**Results for crystals of space group P-42m: formation energy and lattice parameter a**

For 9 crystals of space group P-42m, the formation energy and lattice parameter a were calculated with SevenNet-0+D3(BJ), using SevenNet. The results are given in the table below. The column of mean atomic mass requires no calculation, as it is determined by the formula.

```
crystal        mean atomic mass (u)  formation energy (eV/atom)   a (Å)
ScAl2GaN4                     28.08                     -1.3033  4.5111
Al2GaInN4                     36.82                     -0.8682  4.5636
YAl2GaN4                      33.58                     -1.1358  4.6167
ZrHf3O8                       62.89                     -3.5623  5.0743
Zr3HfO8                       48.35                     -3.4587  5.1093
LaScAl4Bi2O12                 45.09                     -2.7599  5.2604
ZrHf3S8                       73.60                     -1.5516  6.1804
ZrHf3Se8                     104.87                     -1.1961  6.4804
Zr3HfSe8                      90.33                     -1.2174  6.5203
```

The formation energy ranges from -3.5623 eV/atom for ZrHf3O8 to -0.8682 eV/atom for Al2GaInN4. In this set of crystals, the formation energy does not follow the mean atomic mass in any recognizable way. For ZrHf3O8 -3.5623 eV/atom, ZrHf3S8 -1.5516 eV/atom, ZrHf3Se8 -1.1961 eV/atom, where one element is replaced by the next one down its group, the formation energy increases at each step. The mean formation energy is -3.2603 eV/atom for the 3 crystals that contain oxygen and -1.2121 eV/atom for the others.